Calculated density and minimum direct gap of crystals of four elements

The table lists density and minimum direct gap for 9 crystals of four elements, calculated with PBEsol in CP2K.

```json
[
  {"crystal": "CsRbMg2F6", "structure": "P4/mmm", "density (g/cm³)": 4.403, "minimum direct gap (eV)": 6.8},
  {"crystal": "LaLu3Y2O9", "structure": "Cm", "density (g/cm³)": 8.025, "minimum direct gap (eV)": 3.7},
  {"crystal": "Ti2GePbO6", "structure": "P4mm", "density (g/cm³)": 5.987, "minimum direct gap (eV)": 2.6},
  {"crystal": "HfSnPb2O6", "structure": "I4mm", "density (g/cm³)": 9.518, "minimum direct gap (eV)": 2.6},
  {"crystal": "Cs4GeSnCl12", "structure": "R-3m", "density (g/cm³)": 3.421, "minimum direct gap (eV)": 2.1},
  {"crystal": "HfSiSn2O8", "structure": "Immm", "density (g/cm³)": 6.956, "minimum direct gap (eV)": 1.7},
  {"crystal": "LaCuSO", "structure": "P4/nmm", "density (g/cm³)": 6.303, "minimum direct gap (eV)": 1.7},
  {"crystal": "Zn3CdSeS3", "structure": "R3m", "density (g/cm³)": 4.651, "minimum direct gap (eV)": 1.3},
  {"crystal": "Ti2SiGeO8", "structure": "C2/m", "density (g/cm³)": 4.658, "minimum direct gap (eV)": 1.1}
]
```

Here the density gives no clear indication of the minimum direct gap. No crystal in the table exceeds CsRbMg2F6 in minimum direct gap (6.8 eV), and none falls below Ti2SiGeO8 (1.1 eV).